# Effective hole mass and maximum zone-centre phonon frequency without LO shift in crystals that contain hafnium

With PBEsol in Quantum ESPRESSO 7.5, we calculate the effective hole mass and maximum zone-centre phonon frequency without LO shift of 13 crystals that contain hafnium and list them below.

| crystal | hole mass (mₑ) | max. phonon at Γ, no LO shift (cm⁻¹) |
|---|---|---|
| HfRhAs (half-Heusler) | 0.2 | 213.7 |
| HfPtGe (half-Heusler) | 0.3 | 182.3 |
| Hf2SeN2 (Immm) | 0.4 | 671.8 |
| ZrHfSe2O2 (Pmm2) | 0.4 | 479.3 |
| HfSO (P2_13) | 0.6 | 598.5 |
| HfGaAu (half-Heusler) | 0.7 | 175.6 |
| Li8HfO6 (R-3) | 1.2 | 676.0 |
| HfSi3C4 (Amm2) | 1.4 | 843.1 |
| HfGeO4 (Pmmn) | 1.6 | 765.9 |
| HfGeO4 (P-42_1m) | 1.9 | 807.6 |
| Zr2HfSiO8 (C2/m) | 2.4 | 806.6 |
| HfTi3O8 (Cmmm) | 2.5 | 797.5 |
| CaHfMoO6 (P312) | 4.4 | 743.8 |

The effective hole mass is largest for CaHfMoO6 and smallest for HfRhAs: 4.4 mₑ against 0.2 mₑ. Crystals with a larger effective hole mass mostly have a higher maximum zone-centre phonon frequency without LO shift as well. The tendency fails for CaHfMoO6 against HfSi3C4: the effective hole mass of CaHfMoO6 is larger (4.4 mₑ versus 1.4 mₑ), and still its maximum zone-centre phonon frequency without LO shift is lower (743.8 cm⁻¹ versus 843.1 cm⁻¹). The trend fails for HfGaAu and Hf2SeN2 too. Here HfGaAu carries the larger effective hole mass (0.7 mₑ against 0.4 mₑ), while the maximum zone-centre phonon frequency without LO shift of HfGaAu, 175.6 cm⁻¹, is lower than the 671.8 cm⁻¹ of Hf2SeN2. Splitting the table, we find a mean effective hole mass of 1.9 mₑ among the 8 crystals that contain oxygen and 0.6 mₑ among the remaining ones.